The table brings together 8 crystals with the antifluorite structure and their band gap and density, every figure the result of a calculation with LDA, run in VASP 6.6.1.

```
crystal  band gap (eV)  density (g/cm³)
In2Au              0.0            10.46
Tl2Te              0.8             8.15
Al2Au              0.0             7.87
Al2Cu              0.0             4.27
Mg2Sn              0.0             3.78
Na2S               2.5             1.99
K2S                2.3             1.96
Li2S               3.1             1.77
```

The series Li2S 3.1 eV, Na2S 2.5 eV, K2S 2.3 eV shows the band gap decreasing steadily as one element is swapped for the next one down its group. As a loose trend, the band gap is smaller in those crystals whose density is higher. The trend is not without exceptions. The density of Tl2Te is higher than that of Mg2Sn, 8.15 g/cm³ compared with 3.78 g/cm³, but the band gap of Tl2Te is larger: 0.8 eV against 0.0 eV. The 3 crystals that contain sulfur have a mean band gap of 2.6 eV, against 0.2 eV for the rest.